## Density of states near the Fermi level and distance to the site's neighbours across tin-doped crystals

The rows hold 11 tin-doped crystals. Their density of states near the Fermi level and distance to the site's neighbours are calculated values, obtained with PBEsol in the unnamed code.

| crystal | crystal structure | defect | DOS within 0.4 eV of the Fermi level (states/eV per atom) | mean distance to neighbours (Å) |
|---|---|---|---|---|
| WSi2 | I4/mmm | Sn-doped, cell of 48 atoms | 0.281 | 2.7459 |
| Pt | fcc | Sn-doped, cell of 27 atoms | 1.321 | 2.7793 |
| WP2 | Cmc2_1 | Sn-doped, cell of 36 atoms | 0.222 | 2.4031 |
| Cu | fcc | Sn-doped, cell of 27 atoms | 0.314 | 2.6074 |
| AlB2 | P6/mmm | Sn-doped, cell of 24 atoms | 0.145 | 2.5249 |
| Ta2GaC | P6_3/mmc | Sn-doped, cell of 32 atoms | 0.366 | 2.9809 |
| NbN | NiAs type | Sn-doped, cell of 36 atoms | 0.252 | 2.3589 |
| PbO2 | Pnma | Sn-doped, cell of 24 atoms | 0.503 | 2.1751 |
| Cu3AsS4 | I-42m | Sn-doped, cell of 32 atoms | 0.335 | 2.4206 |
| ZrTiN2 | C2 | Sn-doped, cell of 32 atoms | 0.396 | 2.1783 |
| Al3Pt2 | P-3m1 | Sn-doped, cell of 45 atoms | 0.183 | 2.8811 |

No clear link between density of states near the Fermi level and distance to the site's neighbours appears here. No crystal in the table exceeds Sn-doped Pt in density of states near the Fermi level, at 1.321 states/eV per atom. None falls below Sn-doped AlB2, at 0.145 states/eV per atom.